For 9 crystals that contain aluminium, we calculated the densities of states near the Fermi level with PBE+D3(BJ), running VASP. Here is what came out. All geometries come from an earlier relaxation with PBE. Unlike the other columns, the mean atomic mass comes straight from the formula rather than from the calculations.

```
crystal             mean atomic mass (u)  DOS within 0.2 eV of the Fermi level (states/eV per atom)
AlInSbP (P3m1)                     73.63                                                       0.07
Al4AsPS3 (P-6m2)                   34.44                                                       0.17
Al4AsPSe3 (P-6m2)                  50.08                                                       0.17
CaAl2SiPb (P3m1)                   65.87                                                       0.25
AlCu (Pmmn)                        45.26                                                       0.26
AlAg (WC type)                     67.43                                                       0.26
Al4AsPTe3 (P-6m2)                  66.29                                                       0.30
LiAl3 (Cu3Au type)                 21.97                                                       0.32
Al2In (CdI2 type)                  56.26                                                       0.44
```

Al2In comes out on top for density of states near the Fermi level with 0.44 states/eV per atom, while AlInSbP sits at the bottom with 0.07 states/eV per atom. We see no clear relation between the mean atomic mass and the density of states near the Fermi level in this table.